# Calculated volume per atom and Fermi velocity of crystals that contain aluminium

For 10 crystals that contain aluminium, the table gives the volume per atom and Fermi velocity as RPBE calculations in SIESTA yield them.

\begin{tabular}{lrrr}
\hline
crystal & structure & volume per atom (Å³) & mean Fermi velocity (×10⁵ m/s) \\
\hline
AlWN2 & Pmm2 & 9.9 & 5.233 \\
AlCo & CsCl type & 11.9 & 2.992 \\
AlCuIrRu & P4mm & 13.7 & 2.538 \\
AlCu & CsCl type & 13.8 & 9.183 \\
AlCoAgIr & F-43m & 14.7 & 2.548 \\
Al2Ir & P4/mmm & 17.6 & 8.608 \\
Al2Pt & antifluorite & 18.0 & 9.820 \\
AlInSbN & Pmm2 & 22.0 & 7.111 \\
InAlSb2 & Pmm2 & 27.2 & 9.525 \\
AlInBi2 & Pmmm & 29.6 & 9.619 \\
\hline
\end{tabular}

As a rule, the crystals with the larger volume per atom also show the higher Fermi velocity. AlCuIrRu and AlWN2 run against this trend: AlCuIrRu has the larger volume per atom (13.7 Å³ against 9.9 Å³), yet its Fermi velocity is lower, 2.538 ×10⁵ m/s against 5.233 ×10⁵ m/s. AlCuIrRu and AlCu have nearly the same volume per atom, 13.7 Å³ and 13.8 Å³, but their Fermi velocity differs clearly: 2.538 ×10⁵ m/s against 9.183 ×10⁵ m/s. Whether all of these crystals can be made is a question that calculations of this kind do not answer, and some of them exist only on paper.